**Crystals that contain tantalum: minimum direct gap and formation energy**

This table contains the minimum direct gap and formation energy of 9 crystals that contain tantalum. All values were obtained from calculations with PBEsol in VASP 6.6.1. It should be borne in mind that these calculations cannot show whether every crystal considered here can be made. Some are known only as hypothetical structures.

```
crystal     structure  minimum direct gap (eV)  formation energy (eV/atom)
Sr2ScTaO6        Amm2                    1.456                     -3.2445
KLa2TaO6       P2_1/c                    4.123                     -3.1177
LiTaGeO5         C2/c                    3.805                     -2.3981
Ta2NbSbO10         Pm                    2.223                     -2.3642
LuTaPb2O6      P4/mmm                    1.009                     -2.3109
TaNO           P2_1/c                    2.082                     -2.0672
TaVSb2O10        Amm2                    1.345                     -1.8572
Li2TaVS6           R3                    0.455                     -0.8949
Li2TaVSe6          R3                    0.387                     -0.7074
```

As a general tendency, rather than a rule, the crystals with a larger minimum direct gap are those with a lower formation energy. Compared with Sr2ScTaO6, LiTaGeO5 has the larger minimum direct gap (3.805 eV against 1.456 eV) and nevertheless the higher formation energy (-2.3981 eV/atom against -3.2445 eV/atom), contrary to the tendency.